## Films with (100) faces and their electron affinity and ionisation energy

The electron affinity and ionisation energy shown here for 9 films with (100) faces were obtained by calculation, with r2SCAN+rVV10 as the method and VASP as the program. For the structures themselves we relied on a previous relaxation with r2SCAN.

```
crystal          crystal structure              film  electron affinity (eV)  ionisation energy (eV)
SiO2(100)                 I4_1/amd             3.5 Å                     2.6                    8.43
TiO2(100)                   rutile            11.5 Å                     5.5                    7.98
ZrO2(100)                 P4_2/nmc             7.2 Å                     2.2                    6.18
NiSi2P3(100)                  Imm2             7.0 Å                     5.4                    5.52
Ga2AsN(100)                 Pmn2_1             7.1 Å                     4.0                    5.50
Al2InSbAs2(100)               Imm2            10.5 Å                     4.3                    5.14
Bi2O3(100)                  P2_1/c            10.8 Å                     1.9                    4.68
ZrS2(100)                   Pca2_1            12.8 Å                     3.0                    4.46
SiGe(100)                     Iba2  13.5 Å, H-capped                     4.2                    4.25
```

Knowing the electron affinity of a crystal in this table tells us little about its ionisation energy. A close match in electron affinity does not guarantee one in ionisation energy. TiO2(100) and NiSi2P3(100), at 5.5 eV and 5.4 eV, have ionisation energies of 7.98 eV and 5.52 eV. The highest ionisation energy in the table belongs to SiO2(100), at 8.43 eV, and the lowest to SiGe(100), at 4.25 eV. Grouping by whether they contain oxygen, we find a mean ionisation energy of 6.82 eV for the 4 that do and 4.97 eV for those that do not.